**Width of the top valence band and minimum direct gap of crystals that contain oxygen**

I calculated the width of the top valence band and minimum direct gap of 10 crystals that contain oxygen with PBEsol, running the unnamed code, and set out the values in the table below.

```
crystal           top valence band width (eV)  minimum direct gap (eV)
Sr2CrOsO6 (R-3)                           1.9                      0.4
LiCoO2 (P6_3mc)                           0.3                      1.0
TaAgO3 (R-3c)                             0.3                      1.9
Ba2TaBiO6 (C2/m)                          1.4                      2.4
BaTiO3 (R3m)                              1.0                      2.6
CsNbP2O8 (C2/m)                           0.2                      2.9
TiZnO3 (R3c)                              0.6                      2.9
HfSnO3 (R-3)                              1.4                      3.2
MgO (P4_2/mnm)                            0.5                      3.4
HfO2 (P4_2/nmc)                           1.0                      4.7
```

The minimum direct gap gives little indication of the width of the top valence band here. The two do not appear to be related in any clear way.